Crystals that contain bismuth, volume per atom and density

The 18 crystals that contain bismuth in the table are listed with their volume per atom and density. These were obtained from calculations with PBEsol in VASP.

```json
[
  {"crystal": "LuPtBi (P4_2/mmc)", "volume per atom (Å³)": 24.6, "density (g/cm³)": 13.0},
  {"crystal": "SrLa3Bi2 (Immm)", "volume per atom (Å³)": 33.7, "density (g/cm³)": 7.6},
  {"crystal": "GaAg2BiS4 (I-42m)", "volume per atom (Å³)": 23.8, "density (g/cm³)": 5.4},
  {"crystal": "GeSnBi2Te5 (P1)", "volume per atom (Å³)": 32.3, "density (g/cm³)": 7.1},
  {"crystal": "Bi2Sb2Te3S3 (Cm)", "volume per atom (Å³)": 28.8, "density (g/cm³)": 6.6},
  {"crystal": "GaNi3Ag3Bi (Pmm2)", "volume per atom (Å³)": 15.9, "density (g/cm³)": 10.1},
  {"crystal": "Ga2BiSb (P-4m2)", "volume per atom (Å³)": 30.1, "density (g/cm³)": 6.5},
  {"crystal": "ZrZn4Bi2P2 (P4/mmm)", "volume per atom (Å³)": 22.0, "density (g/cm³)": 7.0},
  {"crystal": "Al4Bi2SbP (I-42m)", "volume per atom (Å³)": 27.9, "density (g/cm³)": 5.0},
  {"crystal": "Mg2Bi (Amm2)", "volume per atom (Å³)": 25.2, "density (g/cm³)": 5.7},
  {"crystal": "SrYbMg4Bi4 (C2/m)", "volume per atom (Å³)": 30.1, "density (g/cm³)": 6.6},
  {"crystal": "Ca2ScBiO6 (R-3)", "volume per atom (Å³)": 13.2, "density (g/cm³)": 5.4},
  {"crystal": "CuAu2Bi (Heusler)", "volume per atom (Å³)": 18.9, "density (g/cm³)": 14.7},
  {"crystal": "Ba2TaBiO6 (P4/mmm)", "volume per atom (Å³)": 15.8, "density (g/cm³)": 8.0},
  {"crystal": "Pb7Bi4Se13 (C2/m)", "volume per atom (Å³)": 28.5, "density (g/cm³)": 8.0},
  {"crystal": "GaIn3BiAs3 (Amm2)", "volume per atom (Å³)": 29.1, "density (g/cm³)": 6.0},
  {"crystal": "CaMnFeBi2 (I-4m2)", "volume per atom (Å³)": 22.2, "density (g/cm³)": 8.5},
  {"crystal": "LiIn2BiSe2 (I-4m2)", "volume per atom (Å³)": 29.4, "density (g/cm³)": 5.7}
]
```

In the table, SrLa3Bi2 has the largest volume per atom, at 33.7 Å³, and Ca2ScBiO6 has the smallest volume per atom, at 13.2 Å³. In this table, the volume per atom and the density show no clear relation. The density follows from two quantities: the mean atomic mass (in u) and the volume per atom (in Å³). Their ratio, times 1.6605, gives the density in g/cm³.